I calculated formation energy and minimum direct gap for 7 crystals of space group P2_1/c with PBEsol, using Quantum ESPRESSO 7.5. The results are collected in the table below.

| crystal | formation energy (eV/atom) | minimum direct gap (eV) |
|---|---|---|
| NaSb | −0.313 | 0.6 |
| FeSbS | −0.495 | 0.7 |
| ZrS2 | −1.585 | 0.8 |
| HgPtO2 | −0.407 | 1.0 |
| RbAuCl4 | −0.989 | 1.4 |
| BaSc2ZrO6 | −3.279 | 3.2 |
| La2MgZrO6 | −3.403 | 4.3 |

- Of all the crystals, NaSb has the highest formation energy, at −0.313 eV/atom, and La2MgZrO6 has the lowest, at −3.403 eV/atom.
- As a rule, the minimum direct gap is smaller where the formation energy is higher, though not in every case.
- An exception is HgPtO2: its formation energy (−0.407 eV/atom) is higher than that of FeSbS (−0.495 eV/atom), yet its minimum direct gap (1.0 eV) is larger than that of FeSbS (0.7 eV).
- The 3 crystals that contain zirconium have a mean formation energy of −2.756 eV/atom. The others have a mean of −0.551 eV/atom.